**Band gap and mean nearest-neighbour distance calculated for crystals that contain oxygen**

LDA calculations with SIESTA 5.4.2 were performed for 16 crystals that contain oxygen, and the resulting band gap and mean nearest-neighbour distance are given in the table.

```
crystal    structure  band gap (eV)  mean nearest-neighbour distance (Å)
Al2CuAgO4      P-6m2            1.4                                1.897
ScTaO4          Cmmm            2.5                                1.980
SiSn2O2        I-4m2            0.0                                2.176
GeSnS2O2        Cmmm            0.0                                2.120
Sr2IrO4       I4/mmm            0.0                                2.085
Nb2O5           Pbam            2.4                                1.850
Sn3O4         P2_1/c            1.8                                2.085
ZrO2        I4_1/amd            3.8                                2.055
BaSrZr2O6     P4/mmm            3.1                                2.228
WO3          P-42_1m            0.8                                1.804
BaSrTi2O6       Pmm2            1.8                                2.083
SnSiO4          P321            2.1                                1.748
TiO2        P6_3/mmc            3.3                                1.794
CaO        rock salt            3.4                                2.358
Y2TaNbO8          P2            3.4                                1.963
PbTiO3          P4mm            1.6                                2.026
```

Among the crystals listed, CaO exhibits the largest mean nearest-neighbour distance, at 2.358 Å, while SnSiO4 exhibits the smallest, at 1.748 Å. The band gap and the mean nearest-neighbour distance of the listed crystals do not appear to be correlated in any clear way.